### Density, mean nearest-neighbour distance and band gap in a set of crystals of space group P1 that contain oxygen

For 10 crystals of space group P1 that contain oxygen, I calculated density, mean nearest-neighbour distance and band gap with PBEsol in VASP 6.6.1, and the table collects them.

```
crystal	density (g/cm³)	mean nearest-neighbour distance (Å)	band gap (eV)
ZrTi2Si3O12	2.6	1.6826	4.138
Na2CaZrO4	3.9	2.1855	3.421
Al5In3O12	5.8	1.9214	2.862
TiSi2GeN4O2	3.3	1.7170	2.629
ZrSi3Sn2O12	3.8	1.7135	2.367
AlIn7O12	7.2	2.0680	1.134
Mg6Zn4CdHgO12	5.0	1.9867	1.101
Mg2Zn4CdSnO8	5.3	2.0025	0.940
Si2Bi3PO14	6.1	1.7604	0.541
Zr3WO8	7.2	2.0531	0.000
```

For the 4 entries that contain silicon, the mean density comes to 3.9 g/cm³. The remaining crystals average 5.7 g/cm³. By and large, the density is lower for crystals whose band gap is larger. Compare Na2CaZrO4 with TiSi2GeN4O2: Na2CaZrO4 has the larger band gap, 3.421 eV against 2.629 eV, while its density of 3.9 g/cm³ is higher than the 3.3 g/cm³ of TiSi2GeN4O2. Another case that goes against the trend is Al5In3O12 versus ZrSi3Sn2O12. Al5In3O12 has the larger band gap (2.862 eV against 2.367 eV), yet its density of 5.8 g/cm³ is higher than the 3.8 g/cm³ of ZrSi3Sn2O12.

Measured band gaps are usually larger than those from PBEsol.